### Outward shift of the neighbours, maximum shift of a host atom and defect formation energy of titanium vacancies: calculated values

Below are 13 titanium vacancies. Their outward shift of the neighbours, maximum shift of a host atom and defect formation energy were computed at the SevenNet-l3i5 level with SevenNet 0.13.0.

| crystal | crystal structure | defect | mean outward shift of neighbours (Å) | max. shift of a host atom (Å) | defect formation energy (eV) |
|---|---|---|---|---|---|
| TiSi2 | Fddd | Ti vacancy, +2.4% biaxial strain in the (001) plane, cell of 35 atoms | -0.054 | 0.2 | 1.72 |
| TiTaNi4 | F-43m | Ti vacancy, cell of 23 atoms | -0.005 | 0.1 | 2.27 |
| Ti5Si3 | P6_3/mcm | Ti vacancy (15-fold site), cell of 31 atoms | 0.002 | 0.1 | 2.03 |
| TiTaB4 | P6/mmm | Ti vacancy, cell of 23 atoms | 0.003 | 0.0 | 3.71 |
| TiRu | CsCl type | Ti vacancy, cell of 31 atoms | 0.021 | 0.1 | 1.65 |
| TiH2 | fluorite | Ti vacancy, cell of 47 atoms | 0.062 | 0.1 | 1.91 |
| HfTiN2 | P4/mmm | Ti vacancy, +2% biaxial strain in the (001) plane, cell of 31 atoms | 0.116 | 0.1 | 2.40 |
| HfTiC2 | R-3m | Ti vacancy, cell of 27 atoms | 0.122 | 0.1 | 7.67 |
| HfTiN | Cmmm | Ti vacancy, cell of 23 atoms | 0.133 | 0.2 | 2.54 |
| ZrTi7N4 | Amm2 | Ti vacancy (site 2 of 4), cell of 23 atoms | 0.145 | 0.2 | 2.76 |
| BaSr2Ti3O9 | P-3m1 | Ti vacancy (site 1 of 2), cell of 29 atoms | 0.147 | 0.2 | 14.02 |
| Ti3NbO8 | Cmmm | Ti vacancy (site 1 of 2), cell of 23 atoms | 0.175 | 0.3 | 9.40 |
| BaTiO3 | Amm2 | Ti vacancy, cell of 29 atoms | 0.233 | 0.4 | 13.58 |

The defect formation energy ranges from 1.65 eV for the Ti vacancy in TiRu to 14.02 eV for the Ti vacancy in BaSr2Ti3O9. So the Ti vacancy in BaSr2Ti3O9 has the highest value, and the Ti vacancy in TiRu has the lowest. A tendency appears when we sort by the outward shift of the neighbours. As the outward shift of the neighbours becomes larger, the defect formation energy mostly becomes higher. An exception to the trend: the Ti vacancy in TiRu has a larger outward shift of the neighbours than the Ti vacancy in TiTaNi4 (0.021 Å against -0.005 Å), but a lower defect formation energy (1.65 eV against 2.27 eV). Two crystals can match in the outward shift of the neighbours and still differ in the defect formation energy. For the Ti vacancy in ZrTi7N4 and the Ti vacancy in BaSr2Ti3O9 the outward shifts of the neighbours are 0.145 Å and 0.147 Å. The defect formation energies are 2.76 eV and 14.02 eV. Split the table into two groups. The 3 crystals that contain oxygen have a mean defect formation energy of 12.33 eV. The others have a mean of 2.87 eV.